Crystals of space group P-6m2 that contain sulfur: formation energy, density and mean nearest-neighbour distance

This table covers 16 crystals of space group P-6m2 that contain sulfur. Their formation energy, density and mean nearest-neighbour distance were calculated in GPAW 26.7.0 at the r2SCAN level. Mean atomic masses come from the chemical formulas, not from the calculations.

| crystal | formation energy (eV/atom) | density (g/cm³) | mean atomic mass (u) | mean nearest-neighbour distance (Å) |
|---|---|---|---|---|
| Zr4SeC2S | -1.5174 | 6.5 | 62.5 | 2.43 |
| Y2BeP2S | -1.2778 | 3.1 | 46.8 | 2.39 |
| Lu2BeP2S | -1.2068 | 5.3 | 75.5 | 2.36 |
| V2SiS2N2 | -0.9417 | 4.5 | 31.7 | 2.08 |
| Cd2SeS | -0.6435 | 6.4 | 84.0 | 2.78 |
| Ba2Li2CS | -0.5136 | 4.1 | 55.4 | 2.62 |
| Li6CS | -0.3407 | 1.4 | 10.7 | 2.16 |
| Ba2Au2CS | -0.2901 | 8.1 | 118.8 | 2.73 |
| Ba2Na2CS | -0.2714 | 4.0 | 60.8 | 2.82 |
| Ba2Cu2CS | -0.2397 | 5.9 | 74.3 | 2.54 |
| SrLi4CS | -0.2337 | 2.1 | 22.8 | 2.27 |
| Ba2Ag2CS | -0.1839 | 6.1 | 89.1 | 2.72 |
| BeIn2P2S | -0.1717 | 4.1 | 55.4 | 2.34 |
| V2SiAs2S2 | -0.1714 | 4.6 | 49.1 | 2.40 |
| Na4SrCS | -0.0139 | 2.3 | 32.0 | 2.71 |
| SrCu4CS | 0.4267 | 5.3 | 55.1 | 2.10 |

On the whole, entries whose mean nearest-neighbour distance is larger also show a higher mean atomic mass. Na4SrCS runs against this trend: its mean nearest-neighbour distance is larger than that of Lu2BeP2S (2.71 Å against 2.36 Å), yet its mean atomic mass, at 32.0 u, is lower than the 75.5 u of Lu2BeP2S. The series Ba2Cu2CS 2.54 Å, Ba2Ag2CS 2.72 Å, Ba2Au2CS 2.73 Å shows the mean nearest-neighbour distance going up at each step down the group. The mean nearest-neighbour distance of Ba2Ag2CS is 2.72 Å and that of Na4SrCS is 2.71 Å, nearly equal, but the mean atomic masses differ clearly, 89.1 u versus 32.0 u.